**Computed refractive index and minimum direct gap for a set of crystals that contain oxygen**

The table lists the refractive index and minimum direct gap of 13 crystals that contain oxygen, calculated with PBEsol in VASP.

| crystal | structure | long-wavelength refractive index | minimum direct gap (eV) |
|---|---|---|---|
| CO2 | P3_121 | 1.9 | 6.27 |
| HfSi2O6 | C222 | 1.6 | 5.20 |
| NaClO4 | P4_2/nmc | 1.5 | 5.08 |
| SrHfO3 | R-3c | 2.1 | 4.13 |
| SrZrO3 | R3m | 2.1 | 3.80 |
| Ba2LaTaO6 | Fm-3m | 2.2 | 3.45 |
| Mg3TeO6 | R-3 | 1.8 | 3.32 |
| SnSiO4 | Pnc2 | 2.0 | 2.46 |
| TiO2 | I4_1/amd | 2.6 | 2.40 |
| AlAgO2 | P3m1 | 2.4 | 1.91 |
| Ce2SnO6 | P-3m1 | 2.8 | 1.71 |
| Ti2GeSnO8 | Immm | 2.4 | 1.52 |
| TiSi2SnO8 | Pmmm | 2.2 | 1.42 |

Crystals with a higher refractive index tend to have a smaller minimum direct gap. TiO2 and TiSi2SnO8 depart from this. TiO2 has the higher refractive index (2.6 against 2.2), yet its minimum direct gap is larger (2.40 eV against 1.42 eV). A further exception is SrHfO3, which has a higher refractive index than Mg3TeO6 (2.1 against 1.8), yet its minimum direct gap is larger: 4.13 eV against 3.32 eV. The highest refractive index in the table belongs to Ce2SnO6 (2.8), the lowest to NaClO4 (1.5). For the 3 entries that contain titanium, the mean refractive index comes to 2.4. For the rest it is 2.0.